## Calculated electron affinity, ionisation energy and minimum direct gap of films that contain oxygen

This table gives calculated values, not measured ones: the electron affinity, ionisation energy and minimum direct gap of 15 films that contain oxygen, obtained with HSE06@PBE in GPAW 26.7.0. The crystal structures come from a prior relaxation with r2SCAN.

```
crystal        crystal structure    film  electron affinity (eV)  ionisation energy (eV)  minimum direct gap (eV)
SiO2(0001)                P3_221   7.3 Å                   4.169                    9.80                     5.68
CsReO4(001)             I4_1/amd  11.0 Å                   2.668                    8.55                     5.91
KClO3(010)                P2_1/m  11.2 Å                   0.903                    7.80                     6.97
KBrO3(11-20)                 R3m   8.9 Å                   1.939                    7.61                     5.73
SnO2(001)                  Fd-3m   6.7 Å                   4.845                    7.54                     2.69
Li2GeO3(100)              Cmc2_1   9.7 Å                   1.841                    7.49                     5.67
ZrHfO4(010)                 Pmmn   3.6 Å                   1.765                    7.31                     5.60
HfO2(100)               P4_2/nmc   3.5 Å                   1.594                    7.30                     5.75
MgZnO2(11-20)              P-6m2   3.5 Å                   3.031                    6.16                     4.29
YOF(100)                  P4/nmm   9.5 Å                   1.044                    6.14                     5.65
Ca2PbO4(010)                Pbam  14.6 Å                   3.240                    6.05                     3.03
ZrSeO(100)                P4/nmm   7.3 Å                   3.354                    5.55                     2.20
Li2O(111)           antifluorite   5.3 Å                   0.964                    5.15                     4.18
BaO(001)               rock salt   5.5 Å                   1.017                    4.13                     3.33
Cs2O(11-20)                 R-3m  14.4 Å                   1.199                    3.27                     2.16
```

SiO2(0001) has the highest ionisation energy in the table, at 9.80 eV, and Cs2O(11-20) the lowest, at 3.27 eV. The table shows a tendency for the minimum direct gap to increase along with the ionisation energy. SnO2(001) departs from this tendency: its ionisation energy is higher than that of YOF(100) (7.54 eV against 6.14 eV), yet its minimum direct gap is smaller (2.69 eV against 5.65 eV). For SnO2(001) and Li2GeO3(100), the minimum direct gap differs clearly (2.69 eV and 5.67 eV), although the ionisation energy is nearly the same (7.54 eV and 7.49 eV).